**A table of Fermi velocity and density of states near the Fermi level for crystals of the NiAs type**

The Fermi velocity and density of states near the Fermi level given below for 8 crystals of the NiAs type come from calculations with PBE in FLEUR. Each structure was first relaxed with PBEsol, and these calculations started from the result. The mean atomic mass listed in the table is taken from the formula rather than from the calculations.

| crystal | mean Fermi velocity (×10⁵ m/s) | mean atomic mass (u) | DOS within 0.2 eV of the Fermi level (states/eV per atom) |
|---|---|---|---|
| CrSe | 3.4 | 65.48 | 0.7 |
| PdS | 4.3 | 69.24 | 0.5 |
| MoAs | 5.2 | 85.44 | 0.5 |
| ScTe | 3.2 | 86.28 | 0.8 |
| CdTe | 4.9 | 120.00 | 0.2 |
| AuPd | 3.3 | 151.69 | 1.1 |
| CdAu | 11.3 | 154.69 | 0.3 |
| PtSn | 9.7 | 156.90 | 0.4 |

At one end of the range sits AuPd, whose density of states near the Fermi level is 1.1 states/eV per atom, and at the other end sits CdTe, with 0.2 states/eV per atom. The density of states near the Fermi level tends to run against the Fermi velocity, being lower for most crystals whose Fermi velocity is higher. PtSn and CdTe run against this tendency. Although the Fermi velocity of PtSn is higher, 9.7 ×10⁵ m/s as against 4.9 ×10⁵ m/s, its density of states near the Fermi level (0.4 states/eV per atom) is higher than that of CdTe (0.2 states/eV per atom).